Here are 14 point defects in crystals that contain silicon with their change in volume per atom and distance to the site's neighbours. Every value comes from a BEEF-vdW calculation in VASP 6.6.1.

\begin{tabular}{lrrrr}
\hline
crystal & crystal structure & defect & change in volume (\%) & mean distance to neighbours (Å) \\
\hline
PtSi & Pnma & Re-doped, cell of 32 atoms & -0.64 & 2.673 \\
ZnSiO3 & R-3 & B-doped, cell of 40 atoms & 0.05 & 2.077 \\
Hf5Si3 & P6\_3/mcm & 5\% Zr & 0.22 & 3.193 \\
SiGe5 & C2/m & Al-doped, cell of 24 atoms & 0.31 & 2.478 \\
Si4GeC2 & R3m & As-doped, cell of 42 atoms & 0.52 & 2.335 \\
Nb2Si3C5 & P3m1 & B-doped, cell of 40 atoms & 0.56 & 2.095 \\
AlCo2Si2 & P-3m1 & Ga-doped, cell of 45 atoms & 0.71 & 2.612 \\
WSi2 & P6\_222 & 5.56\% S & 0.89 & 2.658 \\
CoSi2 & fluorite & Pt-doped, cell of 24 atoms & 1.97 & 2.396 \\
Si3N4 & P6\_3/m & Se-doped, cell of 28 atoms & 3.07 & 1.982 \\
Mg8SiGe3 & Pm-3m & Bi-doped, cell of 24 atoms & 3.35 & 2.985 \\
HfNi2Si2 & I4/mmm & Sn-doped, cell of 25 atoms & 3.50 & 2.480 \\
NiSi2 & fluorite & In-doped, cell of 48 atoms & 4.37 & 2.668 \\
Ba3SiO5 & I4/mcm & S-doped, cell of 36 atoms & 4.41 & 2.117 \\
\hline
\end{tabular}

The largest change in volume per atom belongs to S-doped Ba3SiO5, at 4.41 %, and the smallest change in volume per atom to Re-doped PtSi, at -0.64 %. In this table, change in volume per atom and distance to the site's neighbours show no clear relation. Compare In-doped NiSi2 and S-doped Ba3SiO5: the change in volume per atom is almost equal (4.37 % against 4.41 %), the distance to the site's neighbours is not (2.668 Å against 2.117 Å).